This page lists the distance to the site's neighbours and substitution energy of 19 point defects in crystals that contain tellurium. I calculated all values with PBE in the unnamed plane-wave code.

| crystal | crystal structure | defect | mean distance to neighbours (Å) | substitution energy (eV) |
|---|---|---|---|---|
| Zn2Cd2Te3Se | R3m | S-doped, cell of 32 atoms | 2.611 | 0.026 |
| MnZn2Te3 | Imm2 | Cl-doped, cell of 36 atoms | 2.879 | 0.179 |
| Sb4Te4SeS | P1 | Bi-doped, cell of 30 atoms | 3.059 | 0.495 |
| Bi3SbTe3Se3 | – | As-doped, sheet, cell of 20 atoms | 2.835 | 1.488 |
| MnPTe3 | – | Be-doped, sheet, cell of 30 atoms | 2.314 | −1.267 |
| MgTiSnTe4 | – | Bi-doped, sheet, cell of 28 atoms | 2.993 | 0.489 |
| GeSnSb2Te5 | Cm | Br-doped, cell of 36 atoms | 3.167 | −0.841 |
| Bi2Sb2As2Te7Se2 | – | I-doped, sheet, cell of 30 atoms | 3.325 | 0.248 |
| Bi4Te3S3 | – | P-doped, sheet, cell of 20 atoms | 2.742 | 1.766 |
| MgMnTe2 | P-4m2 | Ca-doped, cell of 32 atoms | 3.029 | −0.884 |
| Sn4TeSe2S5 | Cm | P-doped, cell of 24 atoms | 2.639 | 1.617 |
| Zn2CdTe3 | P3m1 | Cu-doped, cell of 24 atoms | 2.615 | 1.118 |
| SrZrAg2Te4 | Cmm2 | Ca-doped, cell of 32 atoms | 3.145 | −2.228 |
| HgTe | P3_221 | As-doped, cell of 24 atoms | 2.574 | 0.904 |
| Cd2Hg2Te3Se | R3m | Sb-doped, cell of 32 atoms | 3.013 | 1.103 |
| AuGe2SbTe5 | P3m1 | As-doped, cell of 36 atoms | 2.793 | 0.373 |
| Pb6Te2SeS3 | P2/m | Sb-doped, cell of 24 atoms | 2.938 | 1.281 |
| KFeTe2 | C2/c | Cd-doped, +3% biaxial strain in the (010) plane, cell of 32 atoms | 2.830 | −0.147 |
| Cd2TeSe | R3m | Al-doped, cell of 28 atoms | 2.543 | 0.416 |

Distance to the site's neighbours ranges from 2.314 Å for Be-doped MnPTe3 up to 3.325 Å for I-doped Bi2Sb2As2Te7Se2. I see no clear relation between distance to the site's neighbours and substitution energy in this table. I treat the defects as neutral, with energies given for atoms exchanged with the pure elements.